The table below lists the band gaps of 9 crystals of space group I4_1/amd that contain oxygen, calculated with r2SCAN in VASP 6.6.1. All structures were first relaxed with PBE, and the properties were then calculated on those geometries. The column of mean atomic masses is derived from the formulas and is independent of the calculations.

<table>
<tr><th>crystal</th><th>mean atomic mass (u)</th><th>band gap (eV)</th></tr>
<tr><td>HfO2</td><td>70</td><td>5.00</td></tr>
<tr><td>SnSiO4</td><td>35</td><td>2.66</td></tr>
<tr><td>PdO2</td><td>46</td><td>0.00</td></tr>
<tr><td>NbO2</td><td>42</td><td>0.00</td></tr>
<tr><td>LaAsO4</td><td>46</td><td>4.43</td></tr>
<tr><td>LaVO4</td><td>42</td><td>3.39</td></tr>
<tr><td>YPO4</td><td>31</td><td>6.54</td></tr>
<tr><td>CaCu2O2</td><td>40</td><td>1.83</td></tr>
<tr><td>HfTiO4</td><td>48</td><td>1.77</td></tr>
</table>

Whatever the band gap, the mean atomic mass varies without any evident dependence on it in this set.